In what follows, 6 point defects in crystals that contain magnesium are compared by their outward shift of the neighbours, defect formation energy, maximum atomic spin moment and gap between filled and empty levels, all calculated with r2SCAN+D3(BJ) in the unnamed code.

| crystal | crystal structure | defect | mean outward shift of neighbours (Å) | defect formation energy (eV) | max. spin moment of an atom (μB) | gap between filled and empty levels (eV) |
|---|---|---|---|---|---|---|
| Mg2SiO4 | spinel | Si vacancy, cell of 55 atoms | 0.36 | 17.0 | 0.724 | 0.546 |
| Mg2Al3GaO8 | R-3m | Al vacancy, cell of 27 atoms | 0.18 | 12.8 | 0.486 | 0.000 |
| Ba3MgTaNbO9 | P3m1 | Ba vacancy (site 1 of 3), cell of 29 atoms | 0.03 | 10.3 | 0.389 | 0.000 |
| MgZnO2 | P3m1 | Mg vacancy, +2% biaxial strain in the (0001) plane, cell of 35 atoms | 0.27 | 9.2 | 0.303 | 0.000 |
| KMgScN2 | P-4m2 | Mg vacancy, cell of 39 atoms | 0.16 | 4.8 | 0.294 | 0.000 |
| MgCl2 | CdI2 type | Cl vacancy, +1% biaxial strain in the (0001) plane, cell of 26 atoms | -0.04 | 1.7 | 0.040 | 1.228 |

- Between the Cl vacancy in MgCl2 and the Si vacancy in Mg2SiO4 lies the full spread in outward shift of the neighbours, from -0.04 Å to 0.36 Å.
- As a rule, the defect formation energy tends to be higher where the outward shift of the neighbours is larger.
- An exception appears with the Mg vacancy in MgZnO2 and the Al vacancy in Mg2Al3GaO8. Although the Mg vacancy in MgZnO2 has the larger outward shift of the neighbours (0.27 Å against 0.18 Å), its defect formation energy of 9.2 eV is lower than the 12.8 eV of the Al vacancy in Mg2Al3GaO8.

The defects are neutral, and their energies are for atoms exchanged with the pure elements.